**Calculated maximum zone-centre phonon frequency without LO shift and mean nearest-neighbour distance for crystals that contain magnesium**

This table lists the maximum zone-centre phonon frequency without LO shift and mean nearest-neighbour distance of 12 crystals that contain magnesium. We calculate all values with LDA in CP2K.

```
crystal           max. phonon at Γ, no LO shift (cm⁻¹)  mean nearest-neighbour distance (Å)
MgSiN2 (R3m)                                    1063.3                                1.772
MgGeO3 (P4mm)                                    758.4                                1.839
Mg3ZnF8 (Pmmm)                                   531.9                                1.975
Mg2ZnCdO4 (P3m1)                                 629.8                                1.984
MgSnO2 (P4mm)                                    610.1                                2.039
MgPb3O4 (P4/mmm)                                 586.0                                2.220
MgZn2S3 (P3m1)                                   387.1                                2.317
MgHgS2 (R3m)                                     341.6                                2.466
MgCdSeS (R3m)                                    345.6                                2.490
MgCd2SeS2 (P3m1)                                 345.8                                2.498
MgZnTe2 (R3m)                                    267.1                                2.653
MgTe (rock salt)                                 150.3                                2.958
```

Crystals with a higher maximum zone-centre phonon frequency without LO shift mostly have a smaller mean nearest-neighbour distance. The tendency does not hold for MgSnO2 and Mg3ZnF8. Although MgSnO2 has a higher maximum zone-centre phonon frequency without LO shift (610.1 cm⁻¹, against 531.9 cm⁻¹ for Mg3ZnF8), its mean nearest-neighbour distance of 2.039 Å is larger than the 1.975 Å of Mg3ZnF8. MgSiN2 has the highest maximum zone-centre phonon frequency without LO shift in the table, at 1063.3 cm⁻¹, and MgTe has the lowest, at 150.3 cm⁻¹.